The effective electron masses of crystals of two elements

With LAK in VASP 6.6.1, the effective electron masses were calculated for 11 crystals of two elements. The results are listed in the table. Relaxation of the structures was done beforehand, with PBE. Unlike the other columns, the mean atomic mass is taken from the formula. No calculation is needed for it.

| crystal | structure | electron mass (mₑ) | mean atomic mass (u) |
|---|---|---|---|
| Sn3N4 | P31c | 0.130 | 58.9 |
| TeSe5 | C2 | 0.233 | 87.1 |
| SiO2 | P6_3/mmc | 0.592 | 20.0 |
| SnO2 | rutile | 0.213 | 50.2 |
| SiO2 | C2 | 0.572 | 20.0 |
| MnO2 | P4_2nm | 1.264 | 29.0 |
| GeO2 | rutile | 0.247 | 34.9 |
| MgO | P6_3mc | 0.360 | 20.2 |
| Ge3N4 | P6_3/m | 0.249 | 39.1 |
| Si3N4 | P6_3/m | 0.489 | 20.0 |
| Sn3N4 | P6_3/m | 0.114 | 58.9 |

The effective electron mass ranges from 0.114 mₑ for Sn3N4 (P6_3/m) to 1.264 mₑ for MnO2. A tendency is seen between mean atomic mass and effective electron mass. Where the mean atomic mass is higher, the effective electron mass is mostly smaller.

One exception is MnO2 compared with Si3N4: MnO2 has the higher mean atomic mass of the two (29.0 u against 20.0 u), yet its effective electron mass is larger (1.264 mₑ against 0.489 mₑ). A mean effective electron mass of 0.152 mₑ is obtained for the 3 crystals that contain tin. The remaining crystals give 0.501 mₑ.